For 15 crystals of space group R3 that contain oxygen I calculated the band gaps with WC, using FLEUR. The results are in the table. I used structures that had been relaxed beforehand with PBEsol. The mean atomic mass was derived from the formula rather than from the runs.

| crystal | mean atomic mass (u) | band gap (eV) |
|---|---|---|
| ScAl2GaO6 | 26.5 | 4.6 |
| Sc2AlInO6 | 32.8 | 3.5 |
| ScAl2InO6 | 31.0 | 3.4 |
| NaLiNb2O6 | 31.2 | 3.1 |
| MgHfZnSnO6 | 48.3 | 3.1 |
| ScAlGaInO6 | 35.2 | 3.1 |
| ScAlIn2O6 | 39.8 | 2.8 |
| YGa2InO6 | 43.9 | 2.4 |
| TiCd2SnO6 | 48.7 | 2.1 |
| ScIn3O6 | 48.5 | 2.1 |
| HfZnGeSnO6 | 53.1 | 1.9 |
| MgCdSn2O6 | 47.0 | 1.7 |
| GaIn2BiO6 | 60.4 | 1.6 |
| CaZn5O6 | 38.6 | 1.2 |
| NaAgBi2O6 | 64.5 | 0.0 |

There was a general tendency for a larger band gap to go with a lower mean atomic mass. This did not hold for TiCd2SnO6 compared with CaZn5O6. With a larger band gap of 2.1 eV against 1.2 eV, TiCd2SnO6 still had a higher mean atomic mass, 48.7 u against 38.6 u.